**Point defects in crystals that contain carbon and their change in volume per atom, density of states near the Fermi level and substitution energy**

The table contains 10 point defects in crystals that contain carbon. For each crystal it shows the change in volume per atom, density of states near the Fermi level and substitution energy, calculated with PBE in VASP 6.6.1.

```
crystal,crystal structure,defect,change in volume (%),DOS within 0.4 eV of the Fermi level (states/eV per atom),substitution energy (eV)
Si3Ge2Sn2C3,P3m1,"As-doped, cell of 30 atoms",-0.875,0.194,1.38
Si4Ge5Sn2C,Cm,"In-doped, cell of 24 atoms",-0.372,0.153,0.05
TaSiC2,P3m1,"Nb-doped, cell of 32 atoms",-0.015,0.258,0.03
HfC,rock salt,"Zr-doped, cell of 32 atoms",0.255,0.142,0.20
HfTi2CN2,P3m1,"Zr-doped, cell of 24 atoms",0.327,0.362,0.22
Nb3AlCN3,Pmm2,"B-doped, cell of 32 atoms",0.813,0.344,0.60
HfTaAlC,P-3m1,"In-doped, cell of 32 atoms",1.023,0.327,0.36
TiNb2C3,Immm,"Cl-doped, cell of 30 atoms",3.592,0.333,1.57
HfNbCN,R3m,"Bi-doped, cell of 28 atoms",3.655,0.305,6.20
YB2C2,P4/mbm,"Cl-doped, cell of 30 atoms",6.062,0.132,5.23
```

The substitution energy and the change in volume per atom tend to rise together: a higher substitution energy usually goes with a larger change in volume per atom. As-doped Si3Ge2Sn2C3 and Zr-doped HfC do not follow this tendency. As-doped Si3Ge2Sn2C3 has the higher substitution energy (1.38 eV against 0.20 eV), but its change in volume per atom is smaller (-0.875 % against 0.255 %). Averaged over the 3 crystals that contain silicon, the change in volume per atom is -0.421 %. Averaged over the rest, it is 2.247 %. All defects here carry no charge. Their energies refer to atoms exchanged with the pure elements.